Crystals that contain indium: calculated density, volume per atom and Fermi velocity

Calculated with HSE06 in the unnamed plane-wave code, the density, volume per atom and Fermi velocity of 15 crystals that contain indium are collected in the table below.

```
crystal     structure  density (g/cm³)  volume per atom (Å³)  mean Fermi velocity (×10⁵ m/s)
In2Ag    antifluorite            7.591                24.609                            14.6
In2Au    antifluorite            9.910                23.828                            13.7
Zr3In          I4/mmm            7.163                22.516                             4.0
In2Pt    antifluorite           10.737                21.896                            13.2
InCuSn   half-Heusler            7.552                21.774                            13.2
In2Rh    antifluorite            8.757                21.020                            10.5
In2Ni          P4/mmm            8.180                19.511                             9.2
InAg3          I4/mmm            9.740                18.686                            14.6
InAg2Au        P4/mmm           11.809                18.545                            14.3
Ti3In          P4/mmm            5.947                18.039                             3.9
Ti2InW         P4/mmm            9.470                17.289                             4.6
InCuAu2        I4/mmm           13.845                17.160                            16.0
Mg2InN           R-3m            4.308                17.097                             6.4
ScInCu2       Heusler            7.244                16.440                             7.6
V2In           I4/mmm            7.630                15.720                             5.5
```

Where density is higher, Fermi velocity is usually higher too. One exception: Ti2InW has the higher density (9.470 g/cm³ against 7.552 g/cm³ for InCuSn), yet its Fermi velocity (4.6 ×10⁵ m/s) is lower than that of InCuSn (13.2 ×10⁵ m/s). Averaged over the 3 crystals that contain gold, the Fermi velocity is 14.7 ×10⁵ m/s, against 8.9 ×10⁵ m/s for the rest. At the top of the Fermi velocity range sits InCuAu2 with 16.0 ×10⁵ m/s. At the bottom is Ti3In with 3.9 ×10⁵ m/s. For In2Ag and V2In, density is almost identical at 7.591 g/cm³ and 7.630 g/cm³, whereas Fermi velocity differs clearly, at 14.6 ×10⁵ m/s and 5.5 ×10⁵ m/s.